# Table of Debye temperature, bulk modulus, longitudinal speed of sound and elastic constant C13 for crystals that contain mercury

The table lists the Debye temperature, bulk modulus, longitudinal speed of sound and elastic constant C13 of 7 crystals that contain mercury, calculated with PBEsol in the unnamed code.

```
crystal	structure	elastic Debye temperature (K)	bulk modulus (GPa)	longitudinal speed of sound (km/s)	C13 (GPa)
Y4GaAgHg2	R-3m	220	74.5	3.7	48.1
Hg4SeS3	P3m1	158	57.4	3.2	41.7
HgCdSe2	P3m1	158	51.4	3.2	36.9
InHgPSe	R3m	206	58.7	3.7	39.6
Ag2HgSnSe4	I-42m	161	53.5	3.3	48.7
MgHg4Se5	I-4m2	155	50.3	3.1	44.9
Hg2GeSnAs4	I-4	216	58.0	3.7	47.2
```

Among the crystals listed, Y4GaAgHg2 has the highest bulk modulus, at 74.5 GPa, and MgHg4Se5 the lowest bulk modulus, at 50.3 GPa. The Debye temperature and the bulk modulus tend to rise together in this table. Ag2HgSnSe4 has a higher Debye temperature than Hg4SeS3 (161 K against 158 K), yet its bulk modulus is lower, at 53.5 GPa against 57.4 GPa.